Listed below are the density and volume per atom of 19 crystals that contain arsenic, as calculated with PET-OMat-S in UPET. No calculation is needed for the mean atomic mass, which follows from the formula alone.

| crystal | density (g/cm³) | volume per atom (Å³) | mean atomic mass (u) |
|---|---|---|---|
| Ni4BiAs3P4 (P1) | 6.970 | 15.73 | 66.03 |
| Al3Ga5As8 (Cm) | 4.504 | 23.71 | 64.31 |
| Al2GaIn2As5 (R3m) | 4.659 | 25.94 | 72.79 |
| Al6Sb2AsP3 (C2) | 3.286 | 24.14 | 47.77 |
| TaAs2 (C2/m) | 9.966 | 18.37 | 110.26 |
| Al2GaSb2As (P3m1) | 4.395 | 27.84 | 73.69 |
| Fe2PbAs2H2O10 (C2/m) | 5.101 | 12.08 | 37.10 |
| K4Na4SiGe3As8 (C2) | 3.128 | 29.03 | 54.69 |
| In2SbAs (Ima2) | 5.353 | 33.06 | 106.58 |
| LaAl2As2 (P-3m1) | 4.973 | 22.89 | 68.54 |
| Al3Sb2As (P-4m2) | 3.965 | 27.88 | 66.56 |
| Al2In2SbAs3 (Fmm2) | 4.679 | 27.95 | 78.77 |
| FePtAs (P-62m) | 12.106 | 14.90 | 108.62 |
| Al3GaAsP3 (Amm2) | 3.074 | 21.51 | 39.81 |
| Ga4In4Sb5As3 (Pmm2) | 5.320 | 30.66 | 98.23 |
| In4SbAs3 (Pmm2) | 5.342 | 31.31 | 100.73 |
| GaIn6SbAs6 (R3m) | 5.309 | 29.71 | 95.00 |
| Al6Sb3As2P (Pm) | 3.736 | 26.23 | 59.00 |
| In3SbAs2 (Imm2) | 5.355 | 31.84 | 102.68 |

At the top end of the density range stands FePtAs with 12.106 g/cm³. The bottom end is Al3GaAsP3 with 3.074 g/cm³. A higher density usually goes with a higher mean atomic mass in this table, with some exceptions. One exception is Fe2PbAs2H2O10: its density is higher than that of Al3Sb2As (5.101 g/cm³ against 3.965 g/cm³), yet its mean atomic mass is lower, at 37.10 u against 66.56 u. Although the atoms of Al3Sb2As are heavier than those of Fe2PbAs2H2O10, Al3Sb2As has the lower density. Its volume per atom of 27.88 Å³, compared with 12.08 Å³, explains this fully.